Calculated volume per atom, formation energy and maximum atomic spin moment of crystals that contain lithium

We report calculated volume per atom, formation energy and maximum atomic spin moment for 11 crystals that contain lithium. Calculations used PBE+U in VASP 6.6.1.

| crystal | volume per atom (Å³) | formation energy (eV/atom) | max. spin moment of an atom (μB) |
|---|---|---|---|
| Li4MgCr3O8 (R-3m) | 9.1 | -2.41 | 2.8 |
| NaLiMn4O8 (Pmmn) | 12.1 | -1.99 | 3.9 |
| Li2Mn3SbO8 (P31c) | 10.9 | -2.12 | 3.9 |
| Li3VCo3O8 (C2/m) | 9.0 | -1.86 | 1.0 |
| NaLi3Mn4O8 (C2/m) | 9.9 | -2.09 | 3.9 |
| Li2ZnCrF7 (Ima2) | 12.6 | -2.96 | 2.9 |
| Li2MnPtF7 (Imma) | 13.6 | -2.43 | 4.7 |
| LiScNi2O4 (P4/nmm) | 10.8 | -1.91 | 1.7 |
| Li3Co3RuO8 (R-3m) | 9.2 | -1.63 | 1.4 |
| Rb2LiCr3F12 (R-3m) | 15.6 | -3.11 | 2.9 |
| LiMn5F12 (Cmmm) | 13.0 | -2.95 | 4.7 |

Volume per atom is almost the same for Li2Mn3SbO8 and LiScNi2O4 (10.9 Å³, 10.8 Å³), whereas their maximum atomic spin moment values are 3.9 μB and 1.7 μB. In most cases the maximum atomic spin moment is larger where the volume per atom is larger. For Li2ZnCrF7 and NaLi3Mn4O8 the trend does not hold: Li2ZnCrF7 has the larger volume per atom (12.6 Å³, 9.9 Å³ for NaLi3Mn4O8), and its maximum atomic spin moment of 2.9 μB is smaller than the 3.9 μB of NaLi3Mn4O8. For the subset of 5 crystals that contain manganese, the mean maximum atomic spin moment is 4.2 μB. For the remaining crystals it is 2.1 μB.